## Germanium vacancies: maximum shift of a host atom, outward shift of the neighbours and defect formation energy

Here you will find 15 germanium vacancies with their maximum shift of a host atom, outward shift of the neighbours and defect formation energy, each value calculated using MACE-MPA-0+D3(BJ) as implemented in MACE 0.3.16.

```json
[
  {"crystal": "Si2GeO6", "crystal structure": "C2", "defect": "Ge vacancy, cell of 35 atoms", "max. shift of a host atom (Å)": 0.2, "mean outward shift of neighbours (Å)": -0.13, "defect formation energy (eV)": 12.639},
  {"crystal": "Co4Si3Ge", "crystal structure": "R3", "defect": "Ge vacancy, cell of 31 atoms", "max. shift of a host atom (Å)": 0.1, "mean outward shift of neighbours (Å)": -0.05, "defect formation energy (eV)": 1.723},
  {"crystal": "HfGeTe4", "crystal structure": "Cmc2_1", "defect": "Ge vacancy, cell of 35 atoms", "max. shift of a host atom (Å)": 0.2, "mean outward shift of neighbours (Å)": -0.01, "defect formation energy (eV)": 1.271},
  {"crystal": "SiGe3O8", "crystal structure": "P2", "defect": "Ge vacancy (site 2 of 3), cell of 23 atoms", "max. shift of a host atom (Å)": 0.1, "mean outward shift of neighbours (Å)": 0.05, "defect formation energy (eV)": 10.423},
  {"crystal": "SiGe2SnO8", "crystal structure": "Cmm2", "defect": "Ge vacancy (site 1 of 2), cell of 23 atoms", "max. shift of a host atom (Å)": 0.2, "mean outward shift of neighbours (Å)": 0.05, "defect formation energy (eV)": 10.259},
  {"crystal": "SiGeO4", "crystal structure": "P-42_1m", "defect": "Ge vacancy, cell of 23 atoms", "max. shift of a host atom (Å)": 0.1, "mean outward shift of neighbours (Å)": 0.07, "defect formation energy (eV)": 10.948},
  {"crystal": "ScNbGe2O8", "crystal structure": "I-4", "defect": "Ge vacancy (site 1 of 2), cell of 23 atoms", "max. shift of a host atom (Å)": 0.1, "mean outward shift of neighbours (Å)": 0.09, "defect formation energy (eV)": 10.203},
  {"crystal": "Ge2SiN4", "crystal structure": "R3m", "defect": "Ge vacancy (6-fold site), cell of 27 atoms", "max. shift of a host atom (Å)": 0.2, "mean outward shift of neighbours (Å)": 0.09, "defect formation energy (eV)": 7.073},
  {"crystal": "GeSnO4", "crystal structure": "Pmn2_1", "defect": "Ge vacancy, cell of 23 atoms", "max. shift of a host atom (Å)": 0.3, "mean outward shift of neighbours (Å)": 0.11, "defect formation energy (eV)": 10.864},
  {"crystal": "ZrGeO4", "crystal structure": "I4_1/a", "defect": "Ge vacancy, cell of 23 atoms", "max. shift of a host atom (Å)": 0.1, "mean outward shift of neighbours (Å)": 0.12, "defect formation energy (eV)": 10.752},
  {"crystal": "Mg2SiGeO6", "crystal structure": "R3", "defect": "Ge vacancy, cell of 39 atoms", "max. shift of a host atom (Å)": 0.3, "mean outward shift of neighbours (Å)": 0.14, "defect formation energy (eV)": 11.229},
  {"crystal": "Zn2GeSnO6", "crystal structure": "R3", "defect": "Ge vacancy, cell of 39 atoms", "max. shift of a host atom (Å)": 0.3, "mean outward shift of neighbours (Å)": 0.15, "defect formation energy (eV)": 9.768},
  {"crystal": "PbGeO3", "crystal structure": "cubic perovskite", "defect": "Ge vacancy, cell of 39 atoms", "max. shift of a host atom (Å)": 0.4, "mean outward shift of neighbours (Å)": 0.16, "defect formation energy (eV)": 5.052},
  {"crystal": "HfGeO4", "crystal structure": "Cmmm", "defect": "Ge vacancy, cell of 23 atoms", "max. shift of a host atom (Å)": 0.5, "mean outward shift of neighbours (Å)": 0.23, "defect formation energy (eV)": 10.722},
  {"crystal": "Sr3GeO5", "crystal structure": "P-43m", "defect": "Ge vacancy, cell of 35 atoms", "max. shift of a host atom (Å)": 0.3, "mean outward shift of neighbours (Å)": 0.27, "defect formation energy (eV)": 10.179}
]
```

- The defect formation energy spans a range from 1.271 eV for the Ge vacancy in HfGeTe4 up to 12.639 eV for the Ge vacancy in Si2GeO6, which mark the lowest and highest values in the set.
- The maximum shift of a host atom does not appear to depend in any clear way on the defect formation energy for these crystals.
- With a defect formation energy of 10.864 eV, the Ge vacancy in GeSnO4 is close to the Ge vacancy in ZrGeO4 at 10.752 eV. Their maximum shifts of a host atom are not close, though, at 0.3 Å and 0.1 Å.
- If you separate out the 12 crystals that contain oxygen, their mean defect formation energy comes to 10.253 eV. The remaining crystals have a mean of 3.356 eV.

Only neutral defects are considered, and the energies assume atoms are exchanged with the pure elements.